Band gaps of crystals of two elements

VASP calculations with r2SCAN+D3(BJ) gave the band gaps of the 13 crystals of two elements in the table. Structures were relaxed beforehand with PBEsol. Unlike the other columns, the mean atomic mass is fixed by the formula alone.

```
crystal	structure	mean atomic mass (u)	band gap (eV)
SiO2	P3_121	20.0	6.5
SiO2	Cc	20.0	6.2
GeO2	P3_221	34.9	3.9
MgS	rock salt	28.2	3.5
ZnS	P6_3mc	48.7	2.8
AlAs	wurtzite	51.0	2.1
SnS2	Fd-3m	60.9	1.5
CdSe	wurtzite	95.7	1.1
La5Sb3	P6_3/mcm	132.5	0.0
Ca2As	I4/mmm	51.7	0.0
HgTe	zinc blende	164.1	0.0
InSi	wurtzite	71.5	0.0
AlIn	R-3m	70.9	0.0
```

On the whole, the band gap is smaller for crystals whose mean atomic mass is higher. The tendency fails for CdSe compared with Ca2As. Its mean atomic mass is higher (95.7 u against 51.7 u), but its band gap is larger (1.1 eV against 0.0 eV). Averaged over the 3 crystals that contain oxygen, the band gap is 5.5 eV, against 1.1 eV for the rest.